## The lattice parameter a, density and formation energy of crystals of space group Pmm2 that contain silver as calculated

This table holds calculated lattice parameter a, density and formation energy for 8 crystals of space group Pmm2 that contain silver. I ran the calculations in SIESTA at the optB88-vdW level. Unlike the other columns, the mean atomic mass comes from the formula, not from the calculations.

```json
[
  {"crystal": "ZnAg2Au", "a (Å)": 2.92, "mean atomic mass (u)": 119.5, "density (g/cm³)": 11.8, "formation energy (eV/atom)": -0.0951},
  {"crystal": "In2Ag3Au3", "a (Å)": 3.07, "mean atomic mass (u)": 143.0, "density (g/cm³)": 12.4, "formation energy (eV/atom)": 0.0232},
  {"crystal": "In2CuAg3Au2", "a (Å)": 3.05, "mean atomic mass (u)": 126.3, "density (g/cm³)": 11.3, "formation energy (eV/atom)": 0.0694},
  {"crystal": "In2Cu2Ag3Au", "a (Å)": 3.02, "mean atomic mass (u)": 109.7, "density (g/cm³)": 10.2, "formation energy (eV/atom)": 0.1472},
  {"crystal": "In2Cu3Ag3", "a (Å)": 2.96, "mean atomic mass (u)": 93.0, "density (g/cm³)": 8.8, "formation energy (eV/atom)": 0.2146},
  {"crystal": "Ag2AuIr", "a (Å)": 2.91, "mean atomic mass (u)": 151.2, "density (g/cm³)": 14.9, "formation energy (eV/atom)": 0.2636},
  {"crystal": "CoAg2Au", "a (Å)": 2.80, "mean atomic mass (u)": 117.9, "density (g/cm³)": 12.1, "formation energy (eV/atom)": 0.2785},
  {"crystal": "Ag2AuRu", "a (Å)": 2.75, "mean atomic mass (u)": 128.4, "density (g/cm³)": 12.7, "formation energy (eV/atom)": 0.3360}
]
```

The lattice parameter a ranges from 2.75 Å for Ag2AuRu to 3.07 Å for In2Ag3Au3. As a rule, the lattice parameter a falls as the formation energy rises in this table, though not in every case.

One deviation concerns In2CuAg3Au2 and ZnAg2Au: with 0.0694 eV/atom against -0.0951 eV/atom, In2CuAg3Au2 has the higher formation energy, yet its lattice parameter a, 3.05 Å, is larger than the 2.92 Å of ZnAg2Au. Separating out the 4 crystals that contain indium gives a mean lattice parameter a of 3.02 Å for them and 2.84 Å for the rest.